The table below lists the density of states near the Fermi level and work function of 16 single layers, all of which were calculated with PBE in GPAW 26.7.0.

```
crystal     DOS within 0.2 eV of the Fermi level (states/eV per atom)  work function (eV)
ZrTaMo2Se8                                                      0.656                5.49
NbSnTe4                                                         0.345                5.01
CrMoPb2Te6                                                      0.673                4.88
Ta2Te2C                                                         0.196                4.25
ZrSnSe4                                                         0.204                5.87
Zr2PtSnTe8                                                      0.353                4.89
MgCuO2                                                          0.421                5.14
ReWMo2Se8                                                       0.402                4.03
Cd2TeSe                                                         0.230                4.71
LuNbSe4                                                         0.157                5.69
Au2Te2S                                                         0.591                4.77
Ta2CS2                                                          0.275                5.38
VMoSe4                                                          0.489                5.43
W4Te7S                                                          0.186                4.35
VPt2S6                                                          0.409                5.74
Zr2VSe2S4                                                       0.469                5.78
```

The work function does not follow the density of states near the Fermi level in any obvious pattern across this set of crystals.